Calculations with PBEsol in the unnamed plane-wave code gave the density of states near the Fermi level, distance to the site's neighbours and change in volume per atom listed here for 6 point defects in crystals that contain copper.

| crystal | crystal structure | defect | DOS within 0.4 eV of the Fermi level (states/eV per atom) | mean distance to neighbours (Å) | change in volume (%) |
|---|---|---|---|---|---|
| CuSn | NiAs type | Pt-doped, cell of 32 atoms | 0.315 | 2.68 | 0.605 |
| CaCuAs | P6_3/mmc | Ge-doped, cell of 24 atoms | 0.156 | 2.36 | 0.658 |
| Cu2Sb | P4/nmm | 12.5% Pb | 0.295 | 2.81 | 0.687 |
| SrCuAs | P6_3/mmc | 6.25% Sn | 0.136 | 2.54 | 1.284 |
| Al3Cu2 | P-3m1 | Sn-doped, cell of 30 atoms | 0.283 | 2.61 | 2.442 |
| Ca2CuO3 | Immm | In-doped, cell of 30 atoms | 0.167 | 2.05 | 3.396 |

Pt-doped CuSn had the highest density of states near the Fermi level, 0.315 states/eV per atom, and SrCuAs with 6.25% Sn the lowest, 0.136 states/eV per atom. On the whole, the density of states near the Fermi level rose with the distance to the site's neighbours, though not in every case. A counterexample was SrCuAs with 6.25% Sn compared with In-doped Ca2CuO3. Its distance to the site's neighbours of 2.54 Å exceeded the 2.05 Å of In-doped Ca2CuO3, but its density of states near the Fermi level of 0.136 states/eV per atom was lower than the 0.167 states/eV per atom of In-doped Ca2CuO3.